Maximum shift of a host atom, outward shift of the neighbours and defect formation energy of nitrogen vacancies from calculation

Below are 8 nitrogen vacancies. Their maximum shift of a host atom, outward shift of the neighbours and defect formation energy come from SevenNet-0 calculations carried out in SevenNet.

| crystal | crystal structure | defect | max. shift of a host atom (Å) | mean outward shift of neighbours (Å) | defect formation energy (eV) |
|---|---|---|---|---|---|
| Al5GaN6 | P31m | N vacancy (site 3 of 3), cell of 35 atoms | 0.313 | -0.1 | 5.29 |
| Si3Ge3N8 | R-3m | N vacancy (next to 3 Ge and 1 Si), cell of 27 atoms | 0.079 | 0.0 | 2.63 |
| Ta4Nb2CN5 | Pm | N vacancy (site 3 of 5), cell of 23 atoms | 0.454 | 0.0 | 1.83 |
| Ti2N | P4_2/mnm | N vacancy, cell of 23 atoms | 0.035 | 0.0 | 0.40 |
| Hf4Al2CN | P-3m1 | N vacancy, cell of 31 atoms | 0.077 | 0.1 | 3.87 |
| Sc8Al2GaInN12 | P-1 | N vacancy (site 1 of 6), cell of 23 atoms | 0.258 | 0.1 | 2.58 |
| Ti4CN3 | P4/mmm | N vacancy (site 2 of 2), cell of 31 atoms | 0.080 | 0.1 | 2.92 |
| Ti2CN | R-3m | N vacancy, cell of 27 atoms | 0.102 | 0.1 | 2.60 |

No clear link between outward shift of the neighbours and maximum shift of a host atom can be seen in these values. The N vacancy in Ta4Nb2CN5 has the largest maximum shift of a host atom in the table, 0.454 Å, and the N vacancy in Ti2N the smallest, 0.035 Å. The 3 crystals that contain titanium have a mean maximum shift of a host atom of 0.072 Å, the others one of 0.236 Å.

Each defect energy is for a neutral defect, with the pure elements as the source and sink of atoms.